Densities of states near the Fermi level of crystals that contain tungsten, calculated values

For 9 crystals that contain tungsten, we calculated the densities of states near the Fermi level with PBE, using GPAW 26.7.0. The results are given below. Unlike the other columns, the mean atomic mass is derived from the formula rather than calculated.

| crystal | structure | mean atomic mass (u) | DOS within 0.2 eV of the Fermi level (states/eV per atom) |
|---|---|---|---|
| ZrTa2WC4 | Cmmm | 85.63 | 0.307 |
| Ta2WSi6 | C222 | 79.36 | 0.293 |
| WP | rock salt | 107.41 | 1.048 |
| TiW7 | P2/m | 166.84 | 0.462 |
| Cr3Ga2W3 | Pmm2 | 105.87 | 0.627 |
| TiWC | R3m | 81.24 | 0.704 |
| TiTa2W2 | Cm | 155.49 | 1.101 |
| TiWGe2 | Pmm2 | 94.24 | 0.429 |
| TiWO5 | Pm | 44.53 | 0.080 |

The highest density of states near the Fermi level in the set belongs to TiTa2W2, at 1.101 states/eV per atom, while TiWO5 has the lowest density of states near the Fermi level, at 0.080 states/eV per atom. The density of states near the Fermi level mostly increases together with the mean atomic mass. Compared with WP, TiW7 has a higher mean atomic mass (166.84 u against 107.41 u) but a lower density of states near the Fermi level (0.462 states/eV per atom against 1.048 states/eV per atom), contrary to the trend. A second exception is found for TiWGe2 and TiWC. TiWGe2 has the higher mean atomic mass of the two (94.24 u against 81.24 u), yet its density of states near the Fermi level is lower than that of TiWC (0.429 states/eV per atom against 0.704 states/eV per atom). Although their mean atomic mass is almost equal, at 107.41 u for WP and 105.87 u for Cr3Ga2W3, the two differ clearly in density of states near the Fermi level: 1.048 states/eV per atom against 0.627 states/eV per atom.